Listed here are density and volume per atom for 11 crystals of space group C2/m that contain oxygen. They were obtained from calculations with UPET 0.3.1 at the PET-OMat-S level. Unlike the other columns, the mean atomic mass is obtained from the formula and not computed.

```
crystal     density (g/cm³)  mean atomic mass (u)  volume per atom (Å³)
Mg2As2O7               3.80                 28.22                 12.32
NaLiCo2O4              4.91                 26.47                  8.95
Zr3SiO8                5.09                 35.81                 11.68
Sc2O3                  3.71                 27.58                 12.33
Sr2NiTeO6              5.90                 45.75                 12.87
Ti3SiO8                4.15                 24.97                  9.99
LaTaPb2O6              8.70                 83.03                 15.84
Hf3SiO8                8.38                 57.63                 11.42
Hf2TiVO8               6.95                 48.65                 11.63
GaIn2Cu3O6             6.13                 48.83                 13.22
NaAuO2                 7.41                 62.99                 14.12
```

A higher mean atomic mass mostly goes with a larger volume per atom in this set. The tendency does not hold for Hf3SiO8 compared with Sc2O3. With a higher mean atomic mass (57.63 u, against 27.58 u for Sc2O3), Hf3SiO8 has a smaller volume per atom, 11.42 Å³ against 12.33 Å³.